**Crystals that contain germanium: mean nearest-neighbour distances**

Below are the calculated mean nearest-neighbour distances of 17 crystals that contain germanium. The calculations used optB88-vdW as implemented in CP2K 2026.2. The mean atomic mass is not a result of the calculations, but follows directly from the chemical formula.

| crystal | structure | mean atomic mass (u) | mean nearest-neighbour distance (Å) |
|---|---|---|---|
| GeSnBi2Te5 | R3m | 138.6 | 3.0638 |
| Ge2Bi2Te5 | Cm | 133.5 | 2.9069 |
| IrGe | Pnma | 132.4 | 2.5133 |
| TaSiGe | Fdd2 | 93.9 | 2.5914 |
| HfSiGe | Fdd2 | 93.1 | 2.6980 |
| Si3Ge5Pb3C | P3m1 | 90.1 | 2.4485 |
| Nb3Ge | Pm-3n | 87.8 | 2.6640 |
| GeSe2 | CdI2 type | 76.9 | 2.6247 |
| NbGeSnC | Pmm2 | 74.1 | 2.2526 |
| Zr2SiGe | C2/m | 70.8 | 2.7379 |
| SiGe | wurtzite | 50.4 | 2.4281 |
| GeSnO4 | I4_1/a | 42.6 | 1.8569 |
| Si4Ge | R-3m | 37.0 | 2.3720 |
| Si2GeC | P6_3mc | 35.2 | 2.0556 |
| Si6GeC | Pm | 31.6 | 2.1662 |
| GeSiC2 | R3m | 31.2 | 1.9138 |
| Si3GeO8 | P2/m | 23.7 | 1.8033 |

Among these crystals, GeSnBi2Te5 has the largest mean nearest-neighbour distance, 3.0638 Å, and Si3GeO8 has the smallest, 1.8033 Å. In most pairs of crystals, the one with the larger mean nearest-neighbour distance also has the higher mean atomic mass. The tendency does not hold for Zr2SiGe and IrGe. Although the mean nearest-neighbour distance of Zr2SiGe is larger (2.7379 Å compared with 2.5133 Å), its mean atomic mass of 70.8 u is lower than the 132.4 u of IrGe.